These are calculated values, not measured ones: density, Poisson's ratio and minimum optical phonon frequency for 8 crystals of space group Fmm2, computed with PET-OMAD-S using UPET.

| crystal | density (g/cm³) | Poisson's ratio | min. optical phonon at Γ (cm⁻¹) |
|---|---|---|---|
| Si3Pb | 4.7 | 0.3114 | 74.7 |
| V3WSi2 | 8.2 | 0.2630 | 149.4 |
| Li3PSe2S2 | 2.7 | 0.3638 | 62.0 |
| Na3As2PI2 | 3.3 | 0.2266 | 36.5 |
| Si3Sn | 3.4 | 0.3049 | 94.1 |
| Si3Ge | 3.0 | 0.3094 | 115.4 |
| Zr3WSi2 | 8.2 | 0.2526 | 106.6 |
| CuAg11Sn4 | 10.1 | 0.3697 | 45.8 |

Of all entries, CuAg11Sn4 has the highest Poisson's ratio (0.3697), while the Poisson's ratio of Na3As2PI2 is lowest (0.2266). In this table the minimum optical phonon frequency and the Poisson's ratio show no clear relation. Replacing one element by the next one down its group changes the Poisson's ratio without a consistent direction: Si3Ge 0.3094, Si3Sn 0.3049, Si3Pb 0.3114.